**The density of states near the Fermi level and maximum atomic spin moment of films with (001) faces**

The table lists 8 films with (001) faces with their density of states near the Fermi level and maximum atomic spin moment. All values were calculated with r2SCAN in the unnamed code. Before these calculations, the structures had been relaxed with PBE.

```
crystal         crystal structure                    film  DOS within 0.2 eV of the Fermi level (states/eV per atom)  max. spin moment of an atom (μB)
NbCrP(001)                   Pnma                   3.7 Å                                                       0.67                              0.49
Ni3Pt(001)                   C2/m                   8.5 Å                                                       0.96                              0.97
Fe5Ni7Ru2(001)                  –  9 Å, Ru at the surface                                                       0.90                              3.07
Fe5Ni7Cu2(001)                  –  9 Å, Cu at the surface                                                       0.79                              3.08
MnFe6(001)                   C2/m                  11.3 Å                                                       0.78                              3.20
Mn2SiGe(001)                 P2_1                   9.2 Å                                                       0.45                              3.33
Mn2AlSb(001)                 P2_1                  14.8 Å                                                       0.56                              3.74
Fe2TeO6(001)             P4_2/mnm                  17.9 Å                                                       0.31                              3.92
```

- Of all crystals in the table, Fe2TeO6(001) has the largest maximum atomic spin moment and NbCrP(001) the smallest.
- The density of states near the Fermi level and the maximum atomic spin moment tend to move in opposite directions. A higher density of states near the Fermi level usually comes with a smaller maximum atomic spin moment.
- Compare Fe5Ni7Ru2(001) with NbCrP(001). The density of states near the Fermi level is 0.90 states/eV per atom for Fe5Ni7Ru2(001) and 0.67 states/eV per atom for NbCrP(001). The maximum atomic spin moment is 3.07 μB for Fe5Ni7Ru2(001) and 0.49 μB for NbCrP(001), so it is larger for the crystal with the higher density of states near the Fermi level.
- The mean maximum atomic spin moment is 3.32 μB for the 4 crystals that contain iron, and 2.13 μB for the others.